# Point defects in crystals that contain bromine: calculated maximum atomic spin moment and gap between filled and empty levels

Using SIESTA 5.4.2 at the PBE level, the maximum atomic spin moment and gap between filled and empty levels were computed for 10 point defects in crystals that contain bromine, and the table below reports them.

```
crystal     crystal structure                                                                 defect  max. spin moment of an atom (μB)  gap between filled and empty levels (eV)
Sb4AsTe4Br                  –                      Te vacancy (site 2 of 4), sheet, cell of 19 atoms                              0.00                                      0.14
Au2BrCl                I4_1md  Cl vacancy, −2.4% biaxial strain in the (001) plane, cell of 31 atoms                              0.18                                      0.06
Cs3Sb2Br9               P-3m1                                       H interstitial, cell of 29 atoms                              0.61                                      0.36
CsKPdBr4                 Pmmm                                           Br vacancy, cell of 27 atoms                              0.64                                      0.35
K6BrCl5                  C2/m                                                                  20% S                              0.88                                      0.00
K5Br2Cl3                 C2/m                                                                16.7% S                              0.91                                      0.34
BiBr3                       –                                                        12.5% Ti, sheet                              0.94                                      0.00
Mg2VBr6                 P-31m                                                               16.7% Se                              2.23                                      0.24
LiCrAsBr                 P3m1                                           As vacancy, cell of 35 atoms                              3.93                                      0.43
LiBr                rock salt                                                               6.25% Mn                              3.93                                      0.00
```

In this table, gap between filled and empty levels and maximum atomic spin moment show no clear relation to each other.